This page gives calculated elastic constant C11 and formation energy for 10 crystals that contain cobalt. The calculations were done in UPET at the PET-OMat-S level.

```
crystal,C11 (GPa),formation energy (eV/atom)
Co3Ni3Ru (R3m),360,0.0895
AlCoPt (P3m1),255,-0.3253
CoCu2Ag (R-3m),217,0.2013
Al6CoNi4Pt (P4/mmm),205,-0.6884
LaCoPdSi2 (I-4m2),184,-0.7798
In2Co3 (R-3m),162,0.1109
CoNi3 (P4/mmm),156,0.0951
Li2MnCoP2 (P-4m2),148,-0.6843
CoCuPt (half-Heusler),148,0.4447
CoNi2Sn6 (I4/mmm),116,-0.1435
```

In this table the elastic constant C11 and the formation energy do not seem to be related in any clear way. The highest formation energy in the table belongs to CoCuPt (0.4447 eV/atom), the lowest formation energy to LaCoPdSi2 (-0.7798 eV/atom).